## Point defects in crystals that contain phosphorus: calculated change in volume per atom, distance to the site's neighbours and maximum gap near the Fermi level

The table below lists the change in volume per atom, distance to the site's neighbours and maximum gap near the Fermi level of 10 point defects in crystals that contain phosphorus, all calculated with PBEsol in VASP 6.6.1.

```
crystal    crystal structure                      defect  change in volume (%)  mean distance to neighbours (Å)  max. gap near the Fermi level (eV)
AlGaInP3                Imm2  Si-doped, cell of 30 atoms                   0.6                           2.4806                               1.174
Ga2AsP                  P3m1  In-doped, cell of 36 atoms                   1.3                           2.5714                               0.536
Al5Ga3P8                P3m1   S-doped, cell of 32 atoms                   0.1                           2.4289                               1.156
BaMg2P2                P-3m1  Ag-doped, cell of 30 atoms                  -0.6                           2.6392                               0.991
InP              zinc blende  Cd-doped, cell of 32 atoms                  -0.3                           2.5337                               0.575
AlInP2                   R3m  Zn-doped, cell of 28 atoms                  -0.5                           2.3872                               1.318
Al4SbAs2P               Pmm2  Se-doped, cell of 32 atoms                   0.5                           2.5561                               0.505
Al3AsP2                 C222  Ga-doped, cell of 24 atoms                  -0.1                           2.3908                               1.216
GaP                 wurtzite                    12.5% Cd                   2.4                           2.4765                               1.075
Al2InP3                   Cm  Sn-doped, cell of 36 atoms                   0.3                           2.5661                               1.157
```

As a rule, though not in every case, the crystals with a larger distance to the site's neighbours are those with a smaller maximum gap near the Fermi level. Ag-doped BaMg2P2 and Se-doped Al4SbAs2P go against this tendency: with a distance to the site's neighbours of 2.6392 Å, Ag-doped BaMg2P2 exceeds Se-doped Al4SbAs2P (2.5561 Å) in this respect, yet its maximum gap near the Fermi level, 0.991 eV, is larger than that of Se-doped Al4SbAs2P, 0.505 eV.